# Table of formation energy and band gap for crystals of space group Pm

The formation energy and band gap in this table belong to 16 crystals of space group Pm and result from calculations with PBE+D3(BJ) in Quantum ESPRESSO 7.5. Note the difference in origin: the calculations give the other values, while the formula gives the mean atomic mass.

```
crystal        formation energy (eV/atom)  mean atomic mass (u)  band gap (eV)
Al3B5As8                            0.205                 45.90            0.0
Sb2As2Te3Se3                       -0.073                101.31            0.2
LiInBiSb7Te14                      -0.208                123.73            0.0
Bi4Te3Se2S                         -0.296                140.87            0.5
Sb8SeS11                           -0.377                 70.29            1.1
Bi4Se5S                            -0.406                126.28            0.3
In8Te3Se3S2                        -0.411                100.15            0.3
Sb4S4I3Br                          -0.563                 89.66            1.5
Al3GaIn4Se4S4                      -0.612                 65.88            1.1
AlB7P2N6                           -0.643                 15.54            0.0
AlGa3C2O2                          -0.657                 36.52            0.0
AlGaCO                             -0.793                 31.18            0.0
Al3B5N8                            -0.855                 15.44            1.4
Li2H2SeO                           -1.025                 18.48            2.0
Li2H2SO                            -1.141                 10.66            3.5
CdSn5O6                            -1.244                 66.83            0.0
```

The formation energy is highest for Al3B5As8, at 0.205 eV/atom, and lowest for CdSn5O6, at -1.244 eV/atom. You can see a tendency for the formation energy to be higher where the mean atomic mass is higher. The tendency breaks for CdSn5O6 and AlB7P2N6. With 66.83 u against 15.54 u, the mean atomic mass of CdSn5O6 is higher, yet its formation energy (-1.244 eV/atom) is lower than that of AlB7P2N6 (-0.643 eV/atom).